Below are 11 crystals that contain fluorine. Their formation energy, volume per atom and net spin moment per atom come from calculations with PBE+U in VASP. Unlike the other columns, the mean atomic mass is not calculated. It is taken from the formula.

```
crystal             formation energy (eV/atom)  mean atomic mass (u)  volume per atom (Å³)  net moment per atom (μB)
Cs2KVF7 (P4/mbm)                        -3.106                 44.44                 20.61                       0.1
Cs2InFeF6 (Fm-3m)                       -2.719                 55.05                 20.18                       0.0
EuHg2O2F2 (P4/mbm)                      -2.033                 89.02                 17.95                       0.0
Zr2MnCuF11 (C2/m)                       -3.497                 33.99                 15.00                       0.3
HfInNiF7 (Cmcm)                         -3.170                 48.50                 14.85                       0.2
Mn3AgF10 (Fddd)                         -2.578                 33.05                 14.59                       0.9
Sr2FeO3F (P4/nmm)                       -2.911                 42.58                 14.48                       0.0
NaCrAgF6 (P321)                         -2.527                 32.98                 14.32                       0.2
LiV2SnF9 (C2/c)                         -3.044                 30.66                 13.99                       0.3
Co2AgF6 (P4_2/mnm)                      -2.035                 37.75                 13.03                       0.8
V8Cr2O15F5 (Amm2)                       -2.629                 28.22                 11.09                       0.6
```

In most cases, a higher mean atomic mass goes with a smaller net spin moment per atom. There may be exceptions. Compare Co2AgF6 with NaCrAgF6. The mean atomic mass is higher for Co2AgF6 (37.75 u) than for NaCrAgF6 (32.98 u). But the net spin moment per atom of Co2AgF6 (0.8 μB) is larger than that of NaCrAgF6 (0.2 μB). The mean atomic mass of Mn3AgF10 (33.05 u) is close to that of NaCrAgF6 (32.98 u). The net spin moment per atom is not close, though. It is 0.9 μB for Mn3AgF10 and 0.2 μB for NaCrAgF6.